For 6 crystals of space group Pm-3n that contain germanium I ran PET-OMAD-S calculations in UPET. The table shows the resulting density and lattice parameter a.

```
crystal  density (g/cm³)  a (Å)
Ta3Ge             15.292   5.11
Hf3Ge             12.988   5.38
Mo3Ge             10.142   4.91
Nb3Ge              8.759   5.11
Cr3Ge              8.182   4.53
V3Ge               7.200   4.70
```

Hf3Ge has the largest lattice parameter a in the table at 5.38 Å, and Cr3Ge has the smallest lattice parameter a at 4.53 Å. In general, the density and the lattice parameter a go up together here. Where the density is higher, the lattice parameter a tends to be larger too. One case that doesn't fit is Ta3Ge compared with Hf3Ge. The density of Ta3Ge is 15.292 g/cm³ and that of Hf3Ge is 12.988 g/cm³, but the lattice parameter a of Ta3Ge (5.11 Å) is smaller than the 5.38 Å of Hf3Ge.